# Table of volume per atom, electronic permittivity and minimum optical phonon frequency, crystals that contain tin

For 13 crystals that contain tin, the volume per atom, electronic permittivity and minimum optical phonon frequency were calculated in VASP with PBEsol. The results are tabulated here.

| crystal | structure | volume per atom (Å³) | electronic relative permittivity | min. optical phonon at Γ (cm⁻¹) |
|---|---|---|---|---|
| SiGeSn2O8 | P2/m | 10.373 | 4.3 | 124.53 |
| HfSnO4 | R-3m | 10.781 | 5.4 | 111.71 |
| SiGeSn2O8 | I-4m2 | 11.113 | 4.2 | 103.82 |
| CaSnO3 | cubic perovskite | 13.024 | 4.2 | -140.75 |
| Sr2HfSnO6 | P4/m | 13.386 | 4.3 | 54.98 |
| Ca2HfSnO6 | Amm2 | 13.432 | 4.1 | -165.03 |
| BaHf2SnO6 | Pmm2 | 14.137 | 5.3 | 31.43 |
| SnSiO4 | C222_1 | 16.244 | 2.8 | 62.15 |
| Si3SnO8 | P-4 | 16.352 | 2.4 | 23.31 |
| WSnO5 | I4mm | 18.690 | 3.6 | -156.52 |
| HfSnO4 | Pmma | 20.266 | 3.0 | 14.82 |
| SnF3 | Fm-3m | 20.486 | 2.7 | -36.35 |
| SnO2 | I-42d | 21.975 | 3.0 | 109.66 |

The highest electronic permittivity belongs to HfSnO4 (R-3m), at 5.4. The lowest electronic permittivity belongs to Si3SnO8, at 2.4. In most cases, the volume per atom is smaller where the electronic permittivity is higher. BaHf2SnO6 has a higher electronic permittivity than SiGeSn2O8 (I-4m2) (5.3 against 4.2). Its volume per atom is nevertheless larger: 14.137 Å³ against 11.113 Å³. The 5 crystals that contain hafnium have a mean electronic permittivity of 4.4, the others one of 3.4.

The table lists phonon frequencies, with imaginary ones written as negative numbers. A single imaginary frequency is enough to show that the structure is not stable in this form.